Calculated net spin moment per atom and lattice parameter a of crystals of space group I4/mcm that contain copper

Shown below are 14 crystals of space group I4/mcm that contain copper with their net spin moment per atom and lattice parameter a. All values were calculated with PBE+U using VASP.

```
crystal      net moment per atom (μB)  a (Å)
Na4CoCuF8                        0.00  5.668
Na4NiCuF8                        0.21  5.674
Na4FeCuF8                        0.36  5.823
Rb4FeCuF8                        0.36  6.121
Rb4MnCuF8                        0.43  6.122
Cs4VCuF8                         0.27  6.221
Cs4CrCuF8                        0.34  6.298
Cs4MnCuF8                        0.43  6.317
EuGa2Cu4                         1.02  7.852
Gd5Cu2Hg                         4.93  8.019
EuCu9Si4                         0.50  8.160
EuNi4Cu5Sn4                      0.53  8.581
GdCu9Sn4                         0.52  8.662
EuCu9Sn4                         0.50  8.720
```

The largest net spin moment per atom in the table belongs to Gd5Cu2Hg (4.93 μB), the smallest to Na4CoCuF8 (0.00 μB). There is a tendency for a larger lattice parameter a to go with a larger net spin moment per atom. EuCu9Sn4 and Gd5Cu2Hg go against this tendency. The lattice parameter a of EuCu9Sn4 is larger (8.720 Å against 8.019 Å), while its net spin moment per atom is smaller: 0.50 μB against 4.93 μB.